### Calculated Sommerfeld coefficient, maximum lasting d-shell moment and maximum instantaneous d-shell moment for crystals that contain iridium

Calculated Sommerfeld coefficient, maximum lasting d-shell moment and maximum instantaneous d-shell moment for 15 crystals that contain iridium (PBEsol+DMFT, w2dynamics). Geometries: taken from a prior relaxation with PBEsol. DMFT describes the paramagnet at 600 K. Calculations of this kind say nothing about whether each crystal can actually be made, and some of them are known only on paper.

```
crystal       structure  Sommerfeld coefficient γ (mJ/(K²·mol of atoms))  max. lasting moment of a d shell (μB)  max. instantaneous moment of a d shell (μB)
Ni3Ag4Ir            R3m                                              6.2                                    0.5                                          1.0
Ni2Ir7            P-31m                                              3.0                                    0.1                                          1.1
TaAlCoIr           P4mm                                              1.5                                    0.2                                          1.4
TiIr               Pmma                                              2.1                                    0.1                                          1.6
CoIr2Ru              Cm                                              5.2                                    0.6                                          1.6
Co2NiIr          P4/mmm                                             11.2                                    0.7                                          1.6
Co3Ni2IrRu2        Pmmm                                             10.5                                    0.9                                          1.6
BaTiGaIr          F-43m                                              0.4                                    0.1                                          1.7
PtIrMo6            Pm-3                                              3.0                                    0.1                                          1.8
Mn3Ir          P6_3/mmc                                              4.7                                    0.4                                          2.1
Fe2Ni2Ir5Si      P4/mmm                                              4.7                                    1.2                                          2.1
FeIr7             Fm-3m                                              3.3                                    1.3                                          2.2
MnIr3        Cu3Au type                                              6.1                                    1.7                                          2.6
MnIr5              Cmmm                                              4.7                                    1.7                                          2.6
Mn2Ir7            P-31m                                              6.7                                    1.8                                          2.7
```

On the whole, crystals with a larger maximum instantaneous d-shell moment also have a larger maximum lasting d-shell moment, though not without exception. Against the trend, TiIr has a maximum lasting d-shell moment of 0.1 μB, smaller than the 0.5 μB of Ni3Ag4Ir, even though its maximum instantaneous d-shell moment of 1.6 μB is larger than the 1.0 μB of Ni3Ag4Ir. Range of maximum instantaneous d-shell moment: from 1.0 μB for Ni3Ag4Ir up to 2.7 μB for Mn2Ir7.